# Calculated formation energy and density for crystals of space group P-6m2

Here we look at 18 crystals of space group P-6m2. The table shows their formation energy and density. We calculated these values with PBEsol, using VASP 6.6.1.

| crystal | formation energy (eV/atom) | density (g/cm³) |
|---|---|---|
| Y4As2S3 | −1.6545 | 4.51 |
| In5Hg | 0.0015 | 8.49 |
| Mg3CuS4 | −1.0225 | 2.76 |
| Al6CoPt | −0.4514 | 5.84 |
| Sc2RuN2O2 | −1.6558 | 5.15 |
| TiAlW | −0.0501 | 9.22 |
| TiCu7 | 0.0326 | 8.54 |
| Ni2BiSb | −0.1784 | 10.42 |
| HfTi3AlN3 | −1.6358 | 6.94 |
| CuPt3 | −0.0362 | 18.84 |
| NbRuCN | −0.1068 | 7.72 |
| Sc2MnSO3 | −2.3840 | 3.53 |
| Re6WMo | 0.1323 | 19.52 |
| W5Mo2N7 | −0.3764 | 14.25 |
| KIn6Ag4 | −0.0976 | 7.55 |
| ZrV9 | 0.3493 | 6.46 |
| Nd2NiSi3 | −0.7193 | 6.30 |
| Co6NiPt | −0.0374 | 11.41 |

The formation energy and the density tend to move together. Where the formation energy is higher, the density is usually higher too. A few crystals may not follow this. Be careful with this trend. For ZrV9, the formation energy is 0.3493 eV/atom and the density is 6.46 g/cm³. For W5Mo2N7, the formation energy is −0.3764 eV/atom and the density is 14.25 g/cm³. Here the higher formation energy comes with a density that is lower.